For this part of the report we calculated the densities of states near the Fermi level of 10 crystals of space group Fm-3m that contain sulfur using r2SCAN in VASP 6.6.1, and the results are collected in the table. All crystal structures come from an earlier relaxation with PBEsol. Only the mean atomic mass is not a calculated result here. It follows from the formula alone.

| crystal | DOS within 0.2 eV of the Fermi level (states/eV per atom) | mean atomic mass (u) |
|---|---|---|
| NaSr2OsS6 | 0.87 | 58.08 |
| Sr2NiMoS6 | 0.65 | 52.22 |
| ScPb2BiS6 | 0.56 | 86.07 |
| Sr2VReS6 | 0.53 | 60.48 |
| ScPb2AsS6 | 0.50 | 72.66 |
| LaYTi2S6 | 0.41 | 51.59 |
| Ba2NiWS6 | 0.32 | 70.96 |
| La2HfCuS6 | 0.30 | 71.22 |
| La2TiNiS6 | 0.30 | 57.67 |
| La2TiCuS6 | 0.28 | 58.16 |

For these crystals, the density of states near the Fermi level does not follow the mean atomic mass in any obvious way.